# Density, volume per atom and minimum direct gap across a set of crystals of space group Cmmm

None of the values in this table are measured. The density, volume per atom and minimum direct gap of these 10 crystals of space group Cmmm come from TPSS calculations carried out in VASP 6.6.1.

\begin{tabular}{lrrr}
\hline
crystal & density (g/cm³) & volume per atom (Å³) & minimum direct gap (eV) \\
\hline
GeSnO4 & 6.40 & 11.04 & 0.88 \\
TiSiO4 & 4.18 & 9.26 & 1.09 \\
ZrGeO4 & 5.52 & 11.42 & 1.42 \\
HfGeO4 & 7.78 & 11.21 & 1.62 \\
BiSbO4 & 7.52 & 14.52 & 1.96 \\
Ta2O5 & 7.43 & 14.10 & 2.82 \\
SiGeO4 & 5.18 & 8.80 & 2.88 \\
NaLiTa2O6 & 6.84 & 11.85 & 2.89 \\
Si3GeO8 & 4.72 & 8.35 & 3.78 \\
Mg5ZnO6 & 4.10 & 9.54 & 3.85 \\
\hline
\end{tabular}

As a rule, the crystals with a larger volume per atom also have a higher density, though the rule is not strict. Ta2O5 and HfGeO4 run against this: Ta2O5 has the larger volume per atom (14.10 Å³ against 11.21 Å³), yet its density is lower (7.43 g/cm³ against 7.78 g/cm³). To get the density, divide the mean atomic mass (in u) by the volume per atom (in Å³) and multiply by 1.6605. This gives the density in g/cm³.